## A comparison of mean nearest-neighbour distance and surface energy among films with (11-20) faces that contain arsenic

The table below lists the mean nearest-neighbour distance and surface energy of 9 films with (11-20) faces that contain arsenic, all calculated with SevenNet-l3i5 in SevenNet 0.13.0.

| crystal | crystal structure | film | mean nearest-neighbour distance (Å) | surface energy (J/m²) |
|---|---|---|---|---|
| Al2InAsN2(11-20) | P3m1 | 7.0 Å | 1.99 | 0.47 |
| Al2AsP(11-20) | R3m | 11.9 Å | 2.39 | 0.75 |
| Al3In2As3P2(11-20) | R3m | 4.1 Å | 2.43 | 0.51 |
| GaTlAsP(11-20) | R3m | 6.2 Å | 2.45 | 0.43 |
| GaAlAs2(11-20) | R3m | 6.0 Å | 2.46 | 0.64 |
| AlIn2As3(11-20) | P3m1 | 4.3 Å | 2.56 | 0.41 |
| MgSnAs2(11-20) | R3m | 6.4 Å | 2.58 | 0.43 |
| GaIn2SbAs2(11-20) | P3m1 | 4.4 Å | 2.60 | 0.36 |
| BaSrHgAs2(11-20) | P3m1 | 9.2 Å | 2.89 | 0.24 |

Among all entries, the highest surface energy is found for Al2AsP(11-20) and the lowest surface energy for BaSrHgAs2(11-20), with values of 0.75 J/m² and 0.24 J/m² respectively. The mean nearest-neighbour distance and the surface energy broadly move in opposite directions. Where the mean nearest-neighbour distance is larger, the surface energy is usually lower. Comparing GaAlAs2(11-20) with Al2InAsN2(11-20) shows a departure from the tendency: GaAlAs2(11-20) has the larger mean nearest-neighbour distance (2.46 Å versus 1.99 Å) but the higher surface energy (0.64 J/m² versus 0.47 J/m²).